The table lists Young's modulus and isotopically pure lattice thermal conductivity at 300 K for 7 crystals that contain tellurium. All values were calculated at the PET-OMAD-S level with UPET.

| crystal | structure | Young's modulus (GPa) | lattice thermal conductivity at 300 K, single isotopes (W/(m K)) |
|---|---|---|---|
| Be4Te3S | P-43m | 102.6 | 45.48 |
| BeCdTeSe | Pmm2 | 62.9 | 9.81 |
| InCuTe2 | P-4m2 | 46.7 | 7.83 |
| GaAgTe2 | I-42d | 46.3 | 2.12 |
| HgCdTe2 | P3m1 | 31.9 | 1.30 |
| KLiTe | P4/nmm | 30.1 | 1.93 |
| KLiMgTe2 | I-4m2 | 19.2 | 0.89 |

In most cases, the higher the Young's modulus, the higher the isotopically pure lattice thermal conductivity at 300 K. HgCdTe2 and KLiTe do not follow this tendency. The Young's modulus of HgCdTe2 is higher (31.9 GPa vs. 30.1 GPa), yet its isotopically pure lattice thermal conductivity at 300 K is lower than that of KLiTe (1.30 W/(m K) vs. 1.93 W/(m K)). Young's modulus: maximum 102.6 GPa for Be4Te3S, minimum 19.2 GPa for KLiMgTe2.